**Computed formation energies of selected crystals that contain nitrogen**

For 8 crystals that contain nitrogen, the table reports the formation energies, computed at the PET-MAD-S 1.6 level in UPET 0.3.1. Mean atomic masses are included for reference. They follow from the formula of each crystal.

| crystal | formation energy (eV/atom) | mean atomic mass (u) |
|---|---|---|
| B5P3N2 (Imm2) | -0.41 | 17.50 |
| CaSi6N8 (Imm2) | -1.28 | 21.38 |
| Sc3GaN4 (P4/mmm) | -1.69 | 32.58 |
| Al2AsN (P3m1) | -0.65 | 35.72 |
| Ca3AsN (Pnma) | -1.30 | 41.83 |
| NaYCdN2 (P-4m2) | -0.43 | 50.46 |
| TcN (rock salt) | 0.42 | 55.50 |
| Zr2InN (P6_3/mmc) | -1.24 | 77.82 |

Of the crystals listed, TcN has the highest formation energy (0.42 eV/atom) and Sc3GaN4 the lowest (-1.69 eV/atom). Within the present data, the formation energy gives little indication of the mean atomic mass.